Below are 12 films with (001) faces with their mean nearest-neighbour distance and surface energy, each calculated with PBE using CP2K.

| crystal | crystal structure | film | mean nearest-neighbour distance (Å) | surface energy (J/m²) |
|---|---|---|---|---|
| LaSb(001) | rock salt | 9.7 Å | 3.228 | 0.5 |
| WMo2(001) | Fmmm | 6.7 Å | 2.683 | 2.9 |
| TiSe(001) | Pnma | 9.3 Å | 2.548 | 1.0 |
| ZrNi(001) | Cmcm | 4.0 Å | 2.499 | 1.8 |
| PtSnS(001) | P2_13 | 9.2 Å | 2.436 | 0.9 |
| Co2SbAsS2(001) | P2_1 | 17.2 Å | 2.310 | 0.8 |
| NbC(001) | rock salt | 13.3 Å | 2.182 | 1.4 |
| AlN(001) | rock salt | 4.0 Å | 2.035 | 1.3 |
| ZrHfO4(001) | P2_1/c | 5.4 Å | 1.964 | 1.2 |
| IrO2(001) | rutile | 6.3 Å | 1.916 | 2.3 |
| TiO2(001) | C2/m | 12.5 Å | 1.866 | 0.4 |
| Co2C(001) | Pnnm | 4.2 Å | 1.839 | 2.8 |

In this table, WMo2(001) has the highest surface energy, at 2.9 J/m², and TiO2(001) the lowest, at 0.4 J/m². We see no clear trend linking the surface energy to the mean nearest-neighbour distance in this set.